### Computed minimum direct gaps for crystals of three elements

For 11 crystals of three elements, the minimum direct gaps were calculated with HSEsol in VASP and are given in the table. All crystal structures had previously been relaxed using PBE. Unlike the other columns, the mean atomic mass is not calculated but taken from the formula.

```
crystal,structure,minimum direct gap (eV),mean atomic mass (u)
Sb2Te2Se,Cm,0.347,115.5
SnPbP2,R3m,1.449,97.0
AlCuTe2,I-42d,1.872,86.4
GaCuS2,I-42d,1.888,49.3
Zn2SeS,P6_3mc,2.385,60.4
Tl2BrCl,P4mm,2.659,131.0
Mg6Te5Se,P3m1,2.719,71.9
LaAlO3,P3m1,3.922,42.8
ZnPtF6,R-3,4.056,46.8
SnPbF4,P2_1,4.613,67.0
CaTi2O5,Pmmn,4.735,27.0
```

A larger minimum direct gap mostly goes with a lower mean atomic mass in this table. Compared with AlCuTe2, Tl2BrCl goes against the tendency. Its minimum direct gap is larger (2.659 eV against 1.872 eV), but its mean atomic mass is higher (131.0 u against 86.4 u). For the 3 crystals that contain tellurium, the mean minimum direct gap is 1.646 eV, against 3.213 eV for the rest.